This table lists the mean nearest-neighbour distance and electron affinity of 7 films with (110) faces, as calculated with PBE in Quantum ESPRESSO.

| crystal | crystal structure | film | mean nearest-neighbour distance (Å) | electron affinity (eV) |
|---|---|---|---|---|
| CsCl(110) | rock salt | 12.5 Å | 3.4387 | 1.3 |
| InSb(110) | zinc blende | 14.1 Å | 2.8587 | 4.1 |
| CaSe(110) | rock salt | 4.2 Å | 2.7865 | 2.4 |
| InAs(110) | zinc blende | 4.4 Å | 2.6236 | 3.6 |
| AlAs(110) | – | 12 Å, As at the surface | 2.4643 | 4.3 |
| SiS2(110) | I-42d | 6.0 Å | 2.0572 | 4.5 |
| SiGeO4(110) | C222_1 | 10.2 Å | 1.6671 | 4.4 |

Where the electron affinity is larger, the mean nearest-neighbour distance tends to be smaller. Against the tendency, InSb(110) has a larger electron affinity than CaSe(110) (4.1 eV against 2.4 eV) and still a mean nearest-neighbour distance that is larger, 2.8587 Å against 2.7865 Å. Electron affinity ranges from 1.3 eV for CsCl(110) to 4.5 eV for SiS2(110).